## A table of point defects in crystals that contain palladium with their defect formation energy and outward shift of the neighbours

We calculated the defect formation energy and outward shift of the neighbours for 13 point defects in crystals that contain palladium with PBEsol in VASP. The results are given in the table.

```
crystal     crystal structure                                                                        defect  defect formation energy (eV)  mean outward shift of neighbours (Å)
LiGa2Pd               Heusler                                           Pd-on-Ga antisite, cell of 32 atoms                         -0.16                                  0.05
Y2Pd2Pb                P4/mbm                                           Pd-on-Pb antisite, cell of 30 atoms                          0.33                                 -0.06
Ga5Pd                  I4/mcm                                    Ga vacancy (9-fold site), cell of 23 atoms                          0.53                                 -0.07
Pd2Si                  I4/mmm  Si-on-Pd antisite, +1.5% biaxial strain in the (001) plane, cell of 24 atoms                          0.80                                  0.00
PdSeS                  P2_1/c                                    Pd vacancy (site 1 of 2), cell of 23 atoms                          1.63                                  0.09
Cu2AgPd                P4/mmm                                                  Pd vacancy, cell of 31 atoms                          1.76                                 -0.04
PdPtTe2Se2               P3m1                                   Se vacancy (next to 3 Pt), cell of 23 atoms                          1.83                                  0.07
PdTeSe                   P3m1                                                  Te vacancy, cell of 26 atoms                          1.86                                  0.00
ScPd3              Cu3Au type                                                  Sc vacancy, cell of 31 atoms                          1.87                                 -0.03
FePd                     R-3m                                                  Pd vacancy, cell of 31 atoms                          2.09                                 -0.05
Pd6Si2Ge                P-62m                                                  Si vacancy, cell of 26 atoms                          2.20                                  0.04
PdPt7Si7Ge                 Pm                             Ge-on-Pt antisite (site 3 of 5), cell of 32 atoms                          3.07                                  0.06
CaPd3O4                 Pm-3n                                                   O vacancy, cell of 31 atoms                          3.23                                 -0.20
```

We found no clear connection between outward shift of the neighbours and defect formation energy among these crystals. In this set, the outward shift of the neighbours ranged from -0.20 Å for the O vacancy in CaPd3O4 to 0.09 Å for the Pd vacancy in PdSeS. We split the table into the 3 crystals that contain selenium and the others. The mean outward shift of the neighbours was 0.05 Å for the first group and -0.03 Å for the second. The defects carried no charge. Their energies assumed that atoms were exchanged with the pure elements.